# Calculated densities of states near the Fermi level for crystals of space group P-3m1

For 14 crystals of space group P-3m1, the table gives the densities of states near the Fermi level calculated with LDA in GPAW 26.7.0. The crystal structures had been relaxed with PBEsol before these calculations. No calculation is involved in the mean atomic mass, which is taken from the formula.

| crystal | mean atomic mass (u) | DOS within 0.2 eV of the Fermi level (states/eV per atom) |
|---|---|---|
| Cd2SnTeSe2 | 105 | 0.138 |
| MgAl2Si2 | 27 | 0.193 |
| Mg2ZnTe3 | 83 | 0.268 |
| Ga3Ni2 | 65 | 0.270 |
| AgAu2 | 167 | 0.272 |
| TiTaAlC | 67 | 0.274 |
| Ba2SrSi6 | 59 | 0.306 |
| HfTaAlC | 100 | 0.307 |
| Hf4In2CN | 121 | 0.348 |
| Cu2Pt | 107 | 0.356 |
| Zn3Te2Se | 88 | 0.417 |
| Ta2Co3Si4 | 72 | 0.449 |
| Ti2MoN3 | 39 | 0.509 |
| TaNb2P3 | 77 | 0.693 |

The highest density of states near the Fermi level in the table belongs to TaNb2P3 (0.693 states/eV per atom), the lowest to Cd2SnTeSe2 (0.138 states/eV per atom). There is no clear link between density of states near the Fermi level and mean atomic mass among these crystals. Averaged over the 4 crystals that contain tantalum, the density of states near the Fermi level is 0.431 states/eV per atom. For the rest it is 0.308 states/eV per atom. AgAu2 and TiTaAlC have nearly the same density of states near the Fermi level (0.272 states/eV per atom and 0.274 states/eV per atom) but clearly different mean atomic mass, 167 u against 67 u.